Crystals that contain zinc: refractive index, formation energy, volume per atom and density

The refractive index, formation energy, volume per atom and density shown here were calculated for 7 crystals that contain zinc with VASP at the PBEsol level.

| crystal | long-wavelength refractive index | formation energy (eV/atom) | volume per atom (Å³) | density (g/cm³) |
|---|---|---|---|---|
| ZnSiO3 (Ibam) | 1.6 | -2.305 | 14.068 | 3.3 |
| MgZnO2 (P4mm) | 2.1 | -2.107 | 9.559 | 5.3 |
| TiZn2SnO6 (R3) | 2.4 | -2.024 | 10.880 | 6.0 |
| RbZnCl3 (P6_3/mmc) | 1.8 | -1.516 | 25.127 | 3.4 |
| ZnGeO2 (Pmc2_1) | 2.1 | -1.317 | 15.146 | 4.7 |
| NaLiZnS2 (I-4m2) | 2.2 | -1.032 | 18.315 | 2.9 |
| Zn2SeS (I-42d) | 2.6 | -0.735 | 20.755 | 4.8 |

For most crystals, the higher the formation energy, the higher the refractive index. ZnGeO2 and TiZn2SnO6 go against this. ZnGeO2 has the higher formation energy (-1.317 eV/atom against -2.024 eV/atom), yet its refractive index, 2.1, is lower than that of TiZn2SnO6, 2.4. Zn2SeS has the highest refractive index in the table (2.6), and ZnSiO3 has the lowest refractive index (1.6).